Below are density of states near the Fermi level, density and Fermi velocity of 11 crystals that contain molybdenum. None of the values is measured. They were computed in VASP with PBE.

```
crystal,structure,DOS within 0.2 eV of the Fermi level (states/eV per atom),density (g/cm³),mean Fermi velocity (×10⁵ m/s)
WMo2,P-3m1,0.557,13.05,7.552
TaWMo2,Heusler,0.448,14.10,7.034
TaMoN2,P-3m1,0.401,12.04,6.019
MoP,NiAs type,0.443,7.24,5.732
NbMoN2,Imm2,0.376,8.54,4.742
Ru3Mo,P-6m2,0.983,11.60,4.642
CrMoC,P3m1,0.672,7.87,4.162
MoP,I4_1md,0.615,7.23,3.924
TaCoMo,P3m1,1.075,12.25,3.206
ZrMoGe2,R-3m,0.707,7.40,2.963
LiMoN2,R3m,0.636,5.58,2.954
```

TaWMo2 has the highest density in the table: 14.10 g/cm³. LiMoN2 has the lowest: 5.58 g/cm³. The density and the Fermi velocity tend to rise together. Crystals with a higher density mostly have a higher Fermi velocity.

Not every pair fits. For TaCoMo, the density is 12.25 g/cm³, higher than the 7.24 g/cm³ of MoP (NiAs type). Its Fermi velocity of 3.206 ×10⁵ m/s is lower than the 5.732 ×10⁵ m/s of MoP (NiAs type). The 3 crystals that contain tantalum have a mean density of 12.80 g/cm³. The others average 8.56 g/cm³. By density, TaMoN2 and TaCoMo are almost equal, at 12.04 g/cm³ and 12.25 g/cm³. By Fermi velocity, they are not, at 6.019 ×10⁵ m/s and 3.206 ×10⁵ m/s.